Calculated elastic constant C11 and transverse speed of sound (method PET-OMat-S, code UPET 0.3.1) are tabulated for 16 crystals of space group Fm-3m.

| crystal | C11 (GPa) | transverse speed of sound (km/s) |
|---|---|---|
| Ni7W | 293 | 2.9 |
| TiMo3 | 287 | 2.5 |
| Co7Ni | 242 | 3.3 |
| Sr2GaBiO6 | 223 | 3.2 |
| TaNb3 | 221 | 1.0 |
| Mn3Al | 198 | 3.5 |
| Cu7Rh | 189 | 2.4 |
| CoWPb2O6 | 184 | 2.2 |
| ZnWPb2O6 | 176 | 2.1 |
| Al7Pt | 154 | 2.5 |
| K2InCoF6 | 107 | 2.4 |
| CrAu7 | 100 | 1.1 |
| Cs2NaBiF6 | 50 | 1.8 |
| Rb2SiF6 | 28 | 1.5 |
| Cs2SiF6 | 25 | 1.3 |
| Rb2WI6 | 12 | 1.0 |

A higher transverse speed of sound mostly goes with a higher elastic constant C11. K2InCoF6 and TaNb3 do not follow this: K2InCoF6 has the higher transverse speed of sound (2.4 km/s against 1.0 km/s), but its elastic constant C11 is lower (107 GPa against 221 GPa). Mn3Al versus TiMo3 is a further counterexample: the transverse speed of sound is higher for Mn3Al (3.5 km/s against 2.5 km/s), whereas the elastic constant C11 is lower for Mn3Al (198 GPa against 287 GPa). The elastic constant C11 ranges from 12 GPa for Rb2WI6 to 293 GPa for Ni7W.